## Calculated volume per atom and band gap across crystals that contain magnesium

This table covers 7 crystals that contain magnesium. Its columns show the volume per atom and band gap. Each value is the result of a calculation with AM05, done in VASP.

```
crystal     structure  volume per atom (Å³)  band gap (eV)
Mg3Pd3As4       P-43m                 20.85            0.0
YMg         CsCl type                 26.78            0.0
Mg3Sc      Cu3Au type                 22.60            0.0
BaMgGa         P4/nmm                 29.78            0.0
MgWN2        P6_3/mmc                  9.61            1.0
MgAl             Pmma                 18.84            0.0
MgCdTeS            Cm                 28.44            1.2
```

The volume per atom and the band gap show no clear link in this table. At the top for volume per atom stands BaMgGa, with 29.78 Å³. At the bottom stands MgWN2, with 9.61 Å³.

AM05 tends to give band gaps that are smaller than the measured values.